**Crystals of four elements: densities of states near the Fermi level**

For this exercise I calculated the densities of states near the Fermi level of 7 crystals of four elements with TPSS, running VASP 6.6.1, and collected the results in the table below. The crystal structures come from an earlier relaxation with PBEsol. Only the mean atomic mass is not a calculated result here. The formula determines it.

```
crystal,DOS within 0.2 eV of the Fermi level (states/eV per atom),mean atomic mass (u)
Al4CoCu2Ir (P4mm),0.236,60.8
SrCaTa2O6 (Amm2),0.245,58.6
ZrNbPb2O6 (R3m),0.372,69.5
Co2Pd2PtSi5 (P4mm),0.483,66.6
Al2Ni2CuIr (P-4m2),0.714,71.2
MnFe2Ni2Pt3 (Pmmm),0.759,108.7
Al4NiCuW2 (P4/mmm),0.823,74.7
```

Of all entries, Al4NiCuW2 has the highest density of states near the Fermi level, at 0.823 states/eV per atom, and Al4CoCu2Ir the lowest, at 0.236 states/eV per atom. As a rule, where the density of states near the Fermi level is higher, the mean atomic mass is higher too. Among the exceptions I count SrCaTa2O6 and Al4CoCu2Ir. Here the crystal with the higher density of states near the Fermi level, SrCaTa2O6 (0.245 states/eV per atom against 0.236 states/eV per atom), has the lower mean atomic mass (58.6 u against 60.8 u). A mean density of states near the Fermi level of 0.765 states/eV per atom holds for the 3 crystals that contain nickel, and one of 0.334 states/eV per atom for all others.